Values of defect formation energy and gap between filled and empty levels were computed with PBE+D3(BJ) in GPAW 26.7.0 for 8 point defects in crystals that contain tungsten. They are listed below.

| crystal | crystal structure | defect | defect formation energy (eV) | gap between filled and empty levels (eV) |
|---|---|---|---|---|
| WMo3Se2S6 | P3m1 | S-on-Se antisite (next to 3 Mo), cell of 36 atoms | −0.6 | 0.500 |
| W4TeSe7 | Pm | Te-on-Se antisite (site 7 of 7), cell of 24 atoms | 0.8 | 0.687 |
| WS2 | P6_3/mmc | S vacancy, +2% biaxial strain in the (0001) plane, cell of 23 atoms | 2.3 | 0.216 |
| WMo3Se8 | Pmm2 | Se vacancy (site 4 of 4), cell of 23 atoms | 3.2 | 0.472 |
| W3MoSe5S3 | P3m1 | S vacancy (site 2 of 3), cell of 35 atoms | 3.7 | 0.513 |
| W2SeS3 | P3m1 | W vacancy (site 2 of 4), cell of 35 atoms | 5.4 | 0.000 |
| W3MoS8 | Imm2 | S-on-W antisite (site 2 of 2), cell of 24 atoms | 5.7 | 0.000 |
| WMoSeS3 | Cm | Mo vacancy, cell of 35 atoms | 6.5 | 0.000 |

The defect formation energy and the gap between filled and empty levels tend to change in opposite directions: crystals with a higher defect formation energy mostly have a smaller gap between filled and empty levels. The trend is broken by the S vacancy in W3MoSe5S3 and the S vacancy in WS2. With 3.7 eV, the S vacancy in W3MoSe5S3 has a higher defect formation energy than the S vacancy in WS2 with 2.3 eV, but the gap between filled and empty levels of the S vacancy in W3MoSe5S3 (0.513 eV) is larger than that of the S vacancy in WS2 (0.216 eV).